Crystals of the CsCl type: formation energies

For 12 crystals of the CsCl type I have put together the formation energies below. None of these numbers are measured. They come from RPA@r2SCAN calculations run in VASP 6.6.1. Before these calculations, the structures were relaxed with r2SCAN, which is a different method from the one used for the values here. Only the mean atomic mass is not a calculated value here. It is taken from the formula of each crystal.

```
crystal,formation energy (eV/atom),mean atomic mass (u)
MgO,-2.26,20.15
MnSi,-0.23,41.51
VCr,-0.07,51.47
TiZn,-0.19,56.62
AlRh,-1.11,64.95
AlPd,-0.90,66.70
VMo,-0.10,73.45
GaRh,-0.74,86.32
AlPt,-0.96,111.03
VW,-0.03,117.39
TiPt,-0.79,121.47
NbPt,-0.31,143.99
```

The formation energy is highest for VW (−0.03 eV/atom) and lowest for MgO (−2.26 eV/atom). Knowing the mean atomic mass of a crystal here tells you little about its formation energy. Take VCr −0.07 eV/atom, VMo −0.10 eV/atom, VW −0.03 eV/atom. Only one element is replaced each time, by the next one down the same group, yet the formation energy goes up at some steps and down at others.